For 8 crystals with the rock-salt structure, the lattice parameter a and Young's modulus were calculated with optB88-vdW, using CP2K. The values are given in the table below.

| crystal | a (Å) | Young's modulus (GPa) |
|---|---|---|
| TaAs | 5.28 | 127.0 |
| YS | 5.51 | 119.3 |
| VC | 4.17 | 513.8 |
| ZnS | 5.12 | 119.8 |
| PdTe | 5.67 | 66.6 |
| MgS | 5.24 | 142.8 |
| HfB | 4.83 | 231.3 |
| AlP | 5.09 | 130.2 |

The Young's modulus ranges from 66.6 GPa for PdTe to 513.8 GPa for VC. For most entries, a higher Young's modulus is accompanied by a smaller lattice parameter a. This does not hold for TaAs and ZnS. The Young's modulus of TaAs is higher (127.0 GPa against 119.8 GPa), but its lattice parameter a is larger (5.28 Å against 5.12 Å).